**Survey of volume per atom and density in crystals of two elements**

For 14 crystals of two elements, the volume per atom and density were calculated with MACE-MPA-0+D3(BJ) in MACE. The results follow. Mean atomic masses are taken from the formulas, not from the calculations.

```
crystal  structure  volume per atom (Å³)  mean atomic mass (u)  density (g/cm³)
CrBr2         C2/m                  26.2                 70.60            4.483
SnS2         Fd-3m                  22.7                 60.94            4.452
KO           P-62m                  18.1                 27.55            2.534
Na3Bi     P6_3/mmc                  29.6                 69.49            3.892
AlAs          Pa-3                  21.0                 50.95            4.034
YBr3          C2/m                  34.6                 82.15            3.939
Sb2S3         Pnma                  24.0                 67.94            4.705
NaCl      P6_3/mmc                  26.9                 29.22            1.806
In2S3           Cc                  25.0                 65.16            4.328
KCl      rock salt                  30.9                 37.27            2.001
SiO2        C222_1                  14.8                 20.03            2.252
Ag2O3         Fdd2                  12.8                 52.75            6.851
CaCl2         R-3m                  26.9                 36.99            2.283
NaS          P-62m                  22.0                 27.52            2.077
```

The density ranges from 1.806 g/cm³ for NaCl to 6.851 g/cm³ for Ag2O3. Crystals with a higher density tend to have a higher mean atomic mass as well.

An exception is Ag2O3. With a higher density than YBr3 (6.851 g/cm³ and 3.939 g/cm³), it has the lower mean atomic mass (52.75 u and 82.15 u). The volume per atom of YBr3 is 34.6 Å³, that of Ag2O3 is 12.8 Å³. Since density is mean atomic mass over volume per atom, the larger volume makes YBr3 less dense than Ag2O3, despite its heavier atoms. For the 3 entries that contain chlorine, the mean density comes to 2.030 g/cm³. For the rest it is 3.959 g/cm³.